We calculated the transverse speed of sound and volume per atom of 15 crystals of three elements. The calculations used PBE+D3(BJ) and were run in VASP 6.6.1. The mean atomic mass is not a result of the calculations. It follows from the formula.

| crystal | structure | transverse speed of sound (km/s) | volume per atom (Å³) | mean atomic mass (u) |
|---|---|---|---|---|
| CuSnO2 | I4mm | 1.99 | 15.689 | 54 |
| SrCaH4 | P4/mmm | 3.39 | 14.533 | 22 |
| Sb4Te5Se | C2/m | 1.96 | 30.600 | 120 |
| Zn3SeS2 | C222 | 2.75 | 18.486 | 57 |
| GaBP2 | R3m | 4.64 | 15.596 | 36 |
| Al2PN | R3m | 4.55 | 14.858 | 25 |
| SrMgO2 | P4/mmm | 4.15 | 13.963 | 36 |
| NaMgF3 | cubic perovskite | 3.96 | 11.954 | 21 |
| AlGa3Sb4 | P-43m | 2.41 | 28.881 | 90 |
| Au4BrCl3 | Imm2 | 0.65 | 25.475 | 122 |
| AgAuS | Cmcm | 1.20 | 19.688 | 112 |
| Al3GaSb4 | P-43m | 2.55 | 29.088 | 80 |
| MgAgF3 | cubic perovskite | 2.79 | 12.228 | 38 |
| Mg2PBr | R3m | 2.13 | 26.464 | 40 |
| In4SeS3 | P1 | 1.89 | 23.893 | 79 |

Of all crystals in the table, GaBP2 has the highest transverse speed of sound and Au4BrCl3 the lowest. In general, a higher mean atomic mass goes with a lower transverse speed of sound.

An exception to the trend: GaBP2 has a higher mean atomic mass than NaMgF3 (36 u against 21 u), but a higher transverse speed of sound (4.64 km/s against 3.96 km/s). The mean transverse speed of sound is 3.77 km/s for the 3 crystals that contain phosphorus, and 2.47 km/s for the others.